**Computed lattice thermal conductivity at 300 K, lattice parameter a and density of crystals with the half-Heusler structure that contain tin**

Calculations with PET-OMat-S in UPET yield the lattice thermal conductivity at 300 K, lattice parameter a and density for 6 crystals with the half-Heusler structure that contain tin. These values make up the table. The mean atomic mass in the table comes from the chemical formula, not from the calculations.

```
crystal	lattice thermal conductivity at 300 K (W/(m K))	a (Å)	density (g/cm³)	mean atomic mass (u)
TaCoSn	18.6	5.9631	11.23	119.53
TiPtSn	17.8	6.2312	9.93	120.55
NbCoSn	16.5	5.9749	8.43	90.18
HfNiSn	16.3	6.1031	10.40	118.63
TiNiSn	14.3	5.9454	7.12	75.09
ScAuSn	8.0	6.5106	8.68	120.21
```

Of all crystals in the table, ScAuSn has the largest lattice parameter a, at 6.5106 Å. The smallest lattice parameter a belongs to TiNiSn, at 5.9454 Å. On the whole, the crystals with the higher mean atomic mass are also those with the larger lattice parameter a. One exception is TaCoSn. Its mean atomic mass of 119.53 u exceeds the 90.18 u of NbCoSn, but its lattice parameter a (5.9631 Å) is smaller than that of NbCoSn (5.9749 Å).